Change in volume per atom, maximum gap near the Fermi level and distance to the site's neighbours of point defects in crystals that contain sulfur

For 9 point defects in crystals that contain sulfur, the following table gives the change in volume per atom, maximum gap near the Fermi level and distance to the site's neighbours as calculated with PBE+D3(BJ) in VASP.

| crystal | crystal structure | defect | change in volume (%) | max. gap near the Fermi level (eV) | mean distance to neighbours (Å) |
|---|---|---|---|---|---|
| SnSeS | P6_3mc | P-doped, +0.75% biaxial strain in the (0001) plane, cell of 24 atoms | -1.99 | 0.274 | 2.611 |
| In2SeS | P3m1 | Al-doped, cell of 32 atoms | -1.11 | 0.593 | 2.506 |
| GaInS2 | P-6m2 | 25% Cd | -1.05 | 0.619 | 2.547 |
| HfS2 | CdI2 type | 12.5% Cl | -0.34 | 1.005 | 2.638 |
| W2Mo2SeS7 | Cm | Cl-doped, cell of 24 atoms | -0.11 | 0.572 | 2.509 |
| Sn3Se4S2 | P3m1 | Br-doped, cell of 36 atoms | 0.36 | 0.373 | 2.892 |
| Ga4Se3S | P3m1 | Sb-doped, cell of 32 atoms | 0.98 | 0.569 | 2.612 |
| Ga4SeS3 | P3m1 | Br-doped, cell of 32 atoms | 1.04 | 0.832 | 2.692 |
| HfSeS | P2/m | I-doped, cell of 24 atoms | 2.06 | 0.475 | 2.947 |

On the whole, crystals with a larger change in volume per atom also have a larger distance to the site's neighbours, though not every pair follows this. Not every crystal fits, though. Cl-doped W2Mo2SeS7 has a larger change in volume per atom than P-doped SnSeS (-0.11 % against -1.99 %), yet a smaller distance to the site's neighbours (2.509 Å against 2.611 Å). Of all the crystals in the table, I-doped HfSeS has the largest distance to the site's neighbours at 2.947 Å, while Al-doped In2SeS has the smallest distance to the site's neighbours at 2.506 Å.